### Band gap and ionisation energy of films that contain caesium

Using VASP 6.6.1 at the HSE06 level, the band gap and ionisation energy were computed for 11 films that contain caesium, and the table below reports them. The geometries entering the workflow had already been relaxed using PBEsol, not the method of the property calculations.

| crystal | crystal structure | film | band gap (eV) | ionisation energy (eV) |
|---|---|---|---|---|
| CsRb3CuIrC4(11-20) | P3m1 | 10.9 Å | 0.99 | 2.2 |
| Cs2Ga2Br3Cl3(110) | Fmm2 | 11.3 Å | 1.64 | 6.0 |
| Cs2PtI2Br4(110) | – | 8 Å, I at the surface | 1.75 | 6.3 |
| Cs2IF(100) | P4/mbm | 17.4 Å | 3.16 | 3.9 |
| CsPbBr3(010) | Pnma | 9.1 Å | 4.11 | 6.5 |
| CsI(110) | CsCl type | 9.6 Å | 4.31 | 5.6 |
| Cs2KI3(001) | – | 10 Å, Cs at the surface | 4.53 | 5.5 |
| CsCl(110) | rock salt | 9.7 Å | 5.43 | 6.5 |
| CsF(110) | rock salt | 4.3 Å | 5.78 | 6.6 |
| CsSO2F(010) | Pnma | 12.6 Å | 5.86 | 7.5 |
| CsHClF(010) | Ima2 | 6.9 Å | 6.42 | 7.8 |

Looking at the band gap column, CsHClF(010) stands at the top with 6.42 eV, whereas CsRb3CuIrC4(11-20), at 0.99 eV, has the smallest band gap of the table. As a broad tendency, the crystals with a higher ionisation energy are also the ones with a larger band gap, though not in every case. One exception is Cs2PtI2Br4(110) compared with Cs2KI3(001). Although the ionisation energy of Cs2PtI2Br4(110) is higher, at 6.3 eV against 5.5 eV, its band gap of 1.75 eV is smaller than the 4.53 eV of Cs2KI3(001). The comparison of Cs2Ga2Br3Cl3(110) with Cs2IF(100) gives another exception. Although the ionisation energy of Cs2Ga2Br3Cl3(110) is higher at 6.0 eV, against 3.9 eV for Cs2IF(100), its band gap of 1.64 eV is smaller than the 3.16 eV found for Cs2IF(100).